For 14 crystals of space group R3, the mean nearest-neighbour distance, density and band gap below were calculated with AM05 in SIESTA.

| crystal | mean nearest-neighbour distance (Å) | density (g/cm³) | band gap (eV) |
|---|---|---|---|
| Li2TiMoO6 | 1.8840 | 4.0 | 3.11 |
| YAl3O6 | 1.9114 | 4.6 | 4.92 |
| Y3ScO6 | 2.1603 | 5.0 | 4.61 |
| Li2VBiO6 | 1.9439 | 5.4 | 0.93 |
| Li2BiPO6 | 1.8502 | 5.5 | 1.08 |
| Li2BiSbO6 | 2.0672 | 5.9 | 1.34 |
| Ga2InN3 | 1.9858 | 6.4 | 0.87 |
| TiNi4Si3 | 2.3614 | 6.5 | 0.00 |
| LaScAlBiO6 | 2.0371 | 6.5 | 2.42 |
| AlIn3O6 | 2.0061 | 6.6 | 1.54 |
| Co3NiSi4 | 2.3065 | 6.8 | 0.00 |
| TiNi8Si6Ge | 2.3441 | 6.8 | 0.00 |
| Ni4Si3Ge | 2.3583 | 7.1 | 0.00 |
| Fe2RuBiO6 | 1.9814 | 7.5 | 0.00 |

Averaged over the 4 crystals that contain silicon, the band gap is 0.00 eV. The remaining crystals average 2.08 eV. Crystals with a larger band gap mostly have a lower density. One exception: LaScAlBiO6 has a larger band gap than Li2VBiO6 (2.42 eV against 0.93 eV), while its density is higher (6.5 g/cm³ against 5.4 g/cm³).